### Calculated electron affinity and band gap, films that contain antimony

11 films that contain antimony, each with its electron affinity and band gap. The numbers come from my WC calculations in GPAW. Before computing the values, I relaxed the structures with r2SCAN.

```
crystal          crystal structure    film  electron affinity (eV)  band gap (eV)
InAlSb2(11-20)                P3m1   4.5 Å                     3.8          1.473
Ga5Sb3As2(100)                Imm2   8.4 Å                     3.8          0.822
AlGaSbAs(11-20)                R3m   8.3 Å                     4.1          0.847
GaSb(10-10)               wurtzite  11.2 Å                     4.1          0.411
InSb(11-20)               wurtzite   6.9 Å                     4.1          0.751
PbSbS2Br(100)                 C2/m  20.5 Å                     4.1          0.627
Al4InSb4P(100)                 I-4  19.2 Å                     4.2          0.659
GaIn2SbAs2(010)               Imm2   6.4 Å                     4.3          0.236
Ga3In2Sb5(100)                Imm2   6.7 Å                     4.3          0.240
Ge2BiSbTe5(010)                 Cm   9.1 Å                     4.4          0.161
B3SbAs2(11-20)                P3m1   7.0 Å                     4.5          0.400
```

The band gap and the electron affinity tend to move in opposite directions here. One exception: Al4InSb4P(100) has a larger band gap than GaSb(10-10), 0.659 eV against 0.411 eV, but its electron affinity is larger, 4.2 eV against 4.1 eV. InAlSb2(11-20) has the largest band gap in the table, 1.473 eV. Ge2BiSbTe5(010) has the smallest, 0.161 eV.